### Calculated formation energy and mean nearest-neighbour distance of crystals that contain nickel

For 8 crystals that contain nickel, the formation energy and mean nearest-neighbour distance were calculated with PBE using VASP 6.6.1. The results are given in the table. Values of the mean atomic mass were obtained from the formula, not from the calculations.

```json
[
  {"crystal": "Ni5Se8", "structure": "C2/m", "mean atomic mass (u)": 71, "formation energy (eV/atom)": -0.278, "mean nearest-neighbour distance (Å)": 2.41},
  {"crystal": "Fe2CoNiPt3Rh", "structure": "Pm", "mean atomic mass (u)": 115, "formation energy (eV/atom)": -0.155, "mean nearest-neighbour distance (Å)": 2.62},
  {"crystal": "Al4NiAg3", "structure": "R-3m", "mean atomic mass (u)": 61, "formation energy (eV/atom)": -0.085, "mean nearest-neighbour distance (Å)": 2.75},
  {"crystal": "Ni3Cu", "structure": "R-3m", "mean atomic mass (u)": 60, "formation energy (eV/atom)": 0.015, "mean nearest-neighbour distance (Å)": 2.49},
  {"crystal": "CeNi4Si", "structure": "Cmmm", "mean atomic mass (u)": 67, "formation energy (eV/atom)": -0.588, "mean nearest-neighbour distance (Å)": 2.46},
  {"crystal": "FeNi", "structure": "CsCl type", "mean atomic mass (u)": 57, "formation energy (eV/atom)": 0.082, "mean nearest-neighbour distance (Å)": 2.47},
  {"crystal": "NiIr3Si2Ge2", "structure": "Fmm2", "mean atomic mass (u)": 105, "formation energy (eV/atom)": -0.316, "mean nearest-neighbour distance (Å)": 2.49},
  {"crystal": "Be12Ni", "structure": "I4/mmm", "mean atomic mass (u)": 13, "formation energy (eV/atom)": -0.009, "mean nearest-neighbour distance (Å)": 2.14}
]
```

Among the listed crystals, the formation energy is highest for FeNi (0.082 eV/atom) and lowest for CeNi4Si (-0.588 eV/atom). A higher formation energy is mostly accompanied by a lower mean atomic mass in this table. One deviation concerns Fe2CoNiPt3Rh and CeNi4Si: with -0.155 eV/atom against -0.588 eV/atom, Fe2CoNiPt3Rh has the higher formation energy, yet its mean atomic mass, 115 u, is higher than the 67 u of CeNi4Si.